**Films with (110) faces that contain phosphorus and their calculated band gap and ionisation energy**

This table reports calculated band gap and ionisation energy for 13 films with (110) faces that contain phosphorus. The calculations were made with PBEsol in VASP.

\begin{tabular}{lrrrr}
\hline
crystal & crystal structure & film & band gap (eV) & ionisation energy (eV) \\
\hline
In2PN(110) & – & 8 Å, N at the surface & 0.214 & 4.873 \\
Be5Sn5As4P6(110) & – & 10 Å, As at the surface & 0.222 & 4.920 \\
In5Sb2P3(110) & – & 10 Å, Sb at the surface & 0.245 & 4.259 \\
In5Sb3P2(110) & – & 12 Å, P at the surface & 0.312 & 4.745 \\
BPC2(110) & P222\_1 & 8.6 Å & 0.334 & 5.073 \\
In5As3P2(110) & – & 11 Å, P at the surface & 0.653 & 5.020 \\
AlInP2(110) & I-42d & 6.0 Å & 0.686 & 5.532 \\
Al2SbP(110) & – & 9 Å, P at the surface & 0.689 & 5.098 \\
Al7As5P2(110) & – & 14 Å, P at the surface & 0.729 & 5.417 \\
CdSnP2(110) & I-42d & 8.3 Å & 0.850 & 5.244 \\
MgSiP2(110) & I-42d & 8.1 Å & 1.062 & 5.400 \\
Ga2InP3(110) & Cmc2\_1 & 11.6 Å & 1.468 & 5.357 \\
LuPO4(110) & I4\_1/amd & 7.2 Å & 4.556 & 7.514 \\
\hline
\end{tabular}

The band gap ranges from 0.214 eV for In2PN(110) to 4.556 eV for LuPO4(110). Where one crystal has a higher ionisation energy than another, its band gap is in most cases larger too. AlInP2(110) does not fit this tendency: its ionisation energy is higher than that of CdSnP2(110) (5.532 eV against 5.244 eV), yet its band gap is smaller (0.686 eV against 0.850 eV). In2PN(110) and In5Sb2P3(110) also depart from the tendency. Although the ionisation energy of In2PN(110) is higher, at 4.873 eV compared with 4.259 eV for In5Sb2P3(110), its band gap (0.214 eV) is smaller than that of In5Sb2P3(110) (0.245 eV).